**Computed maximum zone-centre phonon frequency without LO shift, shear modulus, minimum optical phonon frequency and density for selected crystals that contain aluminium**

Using MACE with MACE-MPA-0+D3(BJ), the maximum zone-centre phonon frequency without LO shift, shear modulus, minimum optical phonon frequency and density were calculated for each of 11 crystals that contain aluminium, and the table records the results.

| crystal | structure | max. phonon at Γ, no LO shift (cm⁻¹) | shear modulus (GPa) | min. optical phonon at Γ (cm⁻¹) | density (g/cm³) |
|---|---|---|---|---|---|
| AlGaSe3 | R32 | 287 | 25.96 | 53.52 | 5.34 |
| Al5Ga2As7 | C2 | 346 | 35.58 | 81.67 | 4.15 |
| AlGaIn3As5 | R3m | 347 | 23.00 | 31.13 | 5.16 |
| Al5AgSe8 | F-43m | 363 | 21.36 | 64.31 | 4.85 |
| Al6GaP7 | Cm | 452 | 43.15 | 85.98 | 2.64 |
| ScAlAg2O4 | P-6m2 | 662 | 55.55 | 28.18 | 5.83 |
| YAlN2 | P3m1 | 677 | 38.06 | 147.36 | 4.24 |
| AlInO3 | R-3c | 695 | 56.21 | −142.82 | 6.28 |
| ScAlGa2N4 | P-42m | 696 | 77.82 | 163.40 | 4.70 |
| Sc2AlGaO6 | R-3 | 702 | 84.03 | 176.92 | 4.61 |
| AlGaIn3N5 | R3m | 761 | 52.43 | 52.65 | 6.20 |

At one end of the range stood Sc2AlGaO6, with a minimum optical phonon frequency of 176.92 cm⁻¹, the highest minimum optical phonon frequency in the table. At the other end stood AlInO3, with −142.82 cm⁻¹. Crystals with a higher density mostly had a lower minimum optical phonon frequency, though the tendency was not strict. This did not hold for ScAlGa2N4 and Al5Ga2As7. Although the density was higher for ScAlGa2N4 (4.70 g/cm³) than for Al5Ga2As7 (4.15 g/cm³), the minimum optical phonon frequency of ScAlGa2N4 (163.40 cm⁻¹) was higher than that of Al5Ga2As7 (81.67 cm⁻¹). The comparison of Sc2AlGaO6 and Al6GaP7 gave a further exception. For Sc2AlGaO6 the density came out higher, at 4.61 g/cm³ against 2.64 g/cm³, and the minimum optical phonon frequency came out higher, at 176.92 cm⁻¹ against 85.98 cm⁻¹. For the 3 entries that contain indium, the mean minimum optical phonon frequency came to −19.68 cm⁻¹, whereas the other entries gave 100.17 cm⁻¹. Where the table listed a negative phonon frequency, that frequency was in fact imaginary, and so the structure was not stable in the form that was computed.